Below are the lattice parameter a and effective hole mass of 13 crystals with the cubic perovskite structure. All values come from r2SCAN calculations run in VASP 6.6.1.

| crystal | a (Å) | hole mass (mₑ) |
|---|---|---|
| RbGeI3 | 5.928 | 0.043 |
| CsGeI3 | 5.928 | 0.051 |
| CsPbCl3 | 5.650 | 0.213 |
| RbPbCl3 | 5.648 | 0.208 |
| CsGeBr3 | 5.531 | 0.068 |
| CsGeCl3 | 5.266 | 0.090 |
| CsNiF3 | 4.176 | 4.874 |
| BaLiH3 | 3.995 | 0.393 |
| TaAgO3 | 3.963 | 1.614 |
| TiSnO3 | 3.915 | 0.370 |
| LuGaO3 | 3.781 | 0.799 |
| AlSbO3 | 3.719 | 0.304 |
| ScAlO3 | 3.610 | 0.657 |

At 4.874 mₑ, the effective hole mass of CsNiF3 is the largest in the set, while RbGeI3 comes lowest with 0.043 mₑ. In general, the lattice parameter a is smaller where the effective hole mass is larger, with some exceptions.

The trend does not hold for CsNiF3 and AlSbO3. Although CsNiF3 has the larger effective hole mass (4.874 mₑ against 0.304 mₑ), its lattice parameter a is larger: 4.176 Å against 3.719 Å. Along CsGeCl3 0.090 mₑ, CsGeBr3 0.068 mₑ, CsGeI3 0.051 mₑ, one element is replaced by the next one down its group, and the effective hole mass goes down at each step.